### Table of formation energy, elastic constant C13, shear modulus and mean nearest-neighbour distance: crystals of space group R3m

Listed below are 7 crystals of space group R3m together with their formation energy, elastic constant C13, shear modulus and mean nearest-neighbour distance. The values come from r2SCAN calculations performed in GPAW.

```
crystal	formation energy (eV/atom)	C13 (GPa)	shear modulus (GPa)	mean nearest-neighbour distance (Å)
Li3NbTe3Se	-0.905	7.2	5	2.552
NbCu3Te3Se	-0.435	18.9	24	2.510
Cd2TeSe	-0.641	31.6	15	2.698
ZnAlSbSe	-0.534	30.8	30	2.512
NbAu3Te3Se	-0.341	20.2	18	2.619
NbAg3Te3Se	-0.366	15.6	11	2.617
ZnAlPSe	-0.796	41.2	41	2.370
```

The elastic constants C13 and shear moduli broadly follow each other: where the elastic constant C13 is higher, the shear modulus is mostly higher too. One departure concerns Cd2TeSe and NbCu3Te3Se. The elastic constant C13 is 31.6 GPa for Cd2TeSe and 18.9 GPa for NbCu3Te3Se, while the shear modulus is 15 GPa and 24 GPa respectively, so the shear modulus of Cd2TeSe is lower despite the higher elastic constant C13. No consistent direction of the shear modulus is seen down the group: NbCu3Te3Se 24 GPa, NbAg3Te3Se 11 GPa, NbAu3Te3Se 18 GPa. Averaged over the 4 crystals that contain niobium, the shear modulus is 14 GPa. The remaining crystals average 29 GPa. The shear modulus is highest for ZnAlPSe and lowest for Li3NbTe3Se, with values of 41 GPa and 5 GPa respectively.

It should be kept in mind that these calculations do not establish whether each crystal can be made. Some of the crystals exist only on paper.